## Calculated band gaps for a set of crystals of space group Fm-3m that contain chlorine

Below are 9 crystals of space group Fm-3m that contain chlorine with their band gaps. The values were calculated with LDA, using FLEUR. These values rest on structures relaxed with r2SCAN. Unlike the other columns, the mean atomic mass follows directly from the formula.

| crystal | mean atomic mass (u) | band gap (eV) |
|---|---|---|
| Cs2AgBiCl6 | 79.5 | 1.59 |
| Cs2AgSbCl6 | 70.8 | 1.14 |
| Cs2TeCl6 | 67.3 | 2.55 |
| Cs2ZrCl6 | 63.3 | 3.52 |
| Cs2NaSbCl6 | 62.3 | 2.90 |
| K2AuSbCl6 | 61.0 | 0.00 |
| K2WCl6 | 52.7 | 0.00 |
| K2InCuCl6 | 46.9 | 0.00 |
| Na3YCl6 | 37.1 | 3.61 |

In this table the mean atomic mass and the band gap show no clear relation. The 3 crystals that contain potassium have a mean band gap of 0.00 eV. For the others the mean is 2.55 eV.